The table below lists the c-axis Drude plasma energy and product of resistivity and mean free path of 13 crystals that contain zinc. All values were calculated with PBEsol in the unnamed plane-wave code.

```
crystal	structure	c-axis Drude plasma energy (eV)	resistivity × mean free path (×10⁻¹⁶ Ω m²)
SrZnSi	P6_3/mmc	1.165	50.0
Y3Zn2Au	P4/mmm	2.934	15.3
Na2Zn	I4/mcm	6.947	15.1
LaZnAl	P-6m2	3.784	14.7
Sc2ZnGa	P4/mmm	3.763	14.4
Ti3Zn2W	P4/mmm	2.373	12.4
SrZn5	P6/mmm	6.587	12.2
ZnNiCu2	P4/mmm	4.378	11.3
Zn2CdCu	P4/mmm	7.849	10.7
Zn3In2	R-3m	7.647	9.9
Zn3Pt	P-6m2	8.004	9.5
Zn3Ni	P4/mmm	7.625	8.3
Zn2CuAg	P4/mmm	8.618	8.1
```

- In general, the c-axis Drude plasma energy falls as the product of resistivity and mean free path rises, though not in every case.
- The tendency does not hold for Na2Zn and Ti3Zn2W. Of the two, Na2Zn has the larger product of resistivity and mean free path, at 15.1 ×10⁻¹⁶ Ω m² compared with 12.4 ×10⁻¹⁶ Ω m². Its c-axis Drude plasma energy, however, is higher: 6.947 eV compared with 2.373 eV.
- With products of resistivity and mean free path of 15.3 ×10⁻¹⁶ Ω m² and 15.1 ×10⁻¹⁶ Ω m², Y3Zn2Au and Na2Zn are close in product of resistivity and mean free path. In c-axis Drude plasma energy they are far apart, at 2.934 eV and 6.947 eV.